Current results on formation energy, effective hole mass and effective electron mass for crystals that contain sulfur

The table below lists the formation energy, effective hole mass and effective electron mass I have calculated so far for 8 crystals that contain sulfur, using rev-vdW-DF2 in Quantum ESPRESSO.

\begin{tabular}{lrrr}
\hline
crystal & formation energy (eV/atom) & hole mass (mₑ) & electron mass (mₑ) \\
\hline
SiPbS2F2 (Pmn2\_1) & -1.53 & 1.387 & 1.791 \\
Al2SeS (R3m) & -0.88 & 0.515 & 0.472 \\
SnS (Cmcm) & -0.59 & 0.122 & 0.205 \\
NbReW2S8 (Pmm2) & -1.00 & 0.740 & 0.664 \\
MoS2 (P6\_3/mmc) & -1.04 & 0.771 & 0.611 \\
ZrHfSn2Se4S4 (P3m1) & -1.01 & 0.624 & 0.524 \\
Sn2SbS2I3 (Cmc2\_1) & -0.60 & 0.919 & 0.258 \\
Hg4Se3S (Cc) & -0.15 & 0.911 & 0.425 \\
\hline
\end{tabular}

I find the highest formation energy for Hg4Se3S, at -0.15 eV/atom, and the lowest formation energy for SiPbS2F2, at -1.53 eV/atom. I see a general tendency for a larger effective electron mass to go with a lower formation energy. I note an exception in NbReW2S8 compared with MoS2: its effective electron mass is larger (0.664 mₑ versus 0.611 mₑ), while its formation energy is higher (-1.00 eV/atom versus -1.04 eV/atom).